Using GPAW 26.7.0 with HSE06@PBE, we computed band gap, electron affinity and ionisation energy for 8 sheets that contain nitrogen. The values follow. Structures were relaxed beforehand with PBE.

```
crystal  band gap (eV)  electron affinity (eV)  ionisation energy (eV)
AlB3N4            5.13                    1.29                   6.419
Ga2NCl            3.12                    3.23                   6.349
AlBN2             4.59                    1.69                   6.288
Al3BN4            4.13                    2.10                   6.223
In2NCl            1.70                    4.39                   6.080
Al2NCl            3.44                    2.55                   5.986
HfIN              1.92                    3.64                   5.558
Ge2IN             1.41                    4.09                   5.500
```

Broadly, a crystal with a higher ionisation energy also has a larger band gap. One case against the tendency is Ga2NCl versus Al3BN4: ionisation energy 6.349 eV against 6.223 eV, but band gap 3.12 eV against 4.13 eV, so the band gap of Ga2NCl is smaller. Of all entries, AlB3N4 has the highest ionisation energy, at 6.419 eV, and Ge2IN the lowest, at 5.500 eV.